For 11 crystals of three elements, mean nearest-neighbour distance, elastic constant C12 and elastic constant C11 were calculated with MEAM in LAMMPS 22 Jul 2025 and are tabulated below.

<table>
<tr><th>crystal</th><th>structure</th><th>mean nearest-neighbour distance (Å)</th><th>C12 (GPa)</th><th>C11 (GPa)</th></tr>
<tr><td>Fe7Co4Ni3</td><td>P4/mmm</td><td>2.463</td><td>190.51</td><td>218.90</td></tr>
<tr><td>MnFeNi2</td><td>I-4m2</td><td>2.525</td><td>152.37</td><td>220.33</td></tr>
<tr><td>Fe3Co2Ni</td><td>P-3m1</td><td>2.466</td><td>146.88</td><td>345.26</td></tr>
<tr><td>Fe4Co3Ni</td><td>Im-3m</td><td>2.470</td><td>198.34</td><td>236.16</td></tr>
<tr><td>MnFe2Ni3</td><td>P4/mmm</td><td>2.495</td><td>84.17</td><td>315.88</td></tr>
<tr><td>TiAl2Ni3</td><td>P-3m1</td><td>2.474</td><td>125.36</td><td>274.46</td></tr>
<tr><td>Fe4Co3Ni</td><td>P4/mmm</td><td>2.467</td><td>189.63</td><td>235.03</td></tr>
<tr><td>FeCoNi2</td><td>P4mm</td><td>2.469</td><td>82.88</td><td>348.36</td></tr>
<tr><td>Fe2CoNi</td><td>P4/mmm</td><td>2.462</td><td>191.91</td><td>211.61</td></tr>
<tr><td>Fe3Co3Ni4</td><td>P4mm</td><td>2.481</td><td>90.65</td><td>337.91</td></tr>
<tr><td>Mn2Fe3Co3</td><td>R-3m</td><td>2.470</td><td>142.50</td><td>331.89</td></tr>
</table>

The elastic constant C11 ranges from 211.61 GPa for Fe2CoNi to 348.36 GPa for FeCoNi2. Crystals with a higher elastic constant C12 mostly have a lower elastic constant C11. An exception is Fe3Co2Ni: its elastic constant C12 is higher than that of MnFe2Ni3 (146.88 GPa against 84.17 GPa), yet its elastic constant C11 is higher (345.26 GPa against 315.88 GPa).